Below are the distance to the site's neighbours and change in volume per atom of 14 point defects in crystals that contain copper. All values come from calculations with PET-MAD-S 1.6 in UPET.

| crystal | crystal structure | defect | mean distance to neighbours (Å) | change in volume (%) |
|---|---|---|---|---|
| Cu2BiSb | P-6m2 | 12.5% Cd, −2% biaxial strain in the (0001) plane | 2.7417 | -0.865 |
| LiCuAu | Imma | 25% Al | 3.0459 | -0.714 |
| LaYCu2Sb4 | P4mm | Ba-doped, cell of 32 atoms | 3.4240 | 1.554 |
| YCu | CsCl type | Ag-doped, cell of 32 atoms | 3.0636 | 0.967 |
| Al4CuPt3 | R3 | In-doped, cell of 32 atoms | 2.7197 | 1.853 |
| GaCuSeS | P3m1 | 25% As | 2.4047 | 0.615 |
| CuAu | P4/mmm | 25% Ag | 2.7470 | -0.407 |
| Cu2HgGeS4 | I-42m | 25% Cd | 2.5306 | 5.327 |
| Cu3SbS4 | I-42m | W-doped, cell of 32 atoms | 2.2496 | -1.212 |
| GaCuGe2O6 | R3 | Sb-doped, cell of 40 atoms | 2.0155 | 2.907 |
| InCuSe2 | I-42d | 25% Pb | 2.9089 | 9.306 |
| TiAl3Cu | P3m1 | Zn-doped, cell of 30 atoms | 2.6984 | 0.726 |
| ZrCuSi2 | P4/nmm | 12.5% Hf | 2.8577 | -0.432 |
| CuO | P4_2/mmc | 25% N | 1.8898 | -1.196 |

Among these crystals, Ba-doped LaYCu2Sb4 has the largest distance to the site's neighbours, at 3.4240 Å, while CuO with 25% N has the smallest, at 1.8898 Å. Between the change in volume per atom and the distance to the site's neighbours, no clear relation can be seen in these results.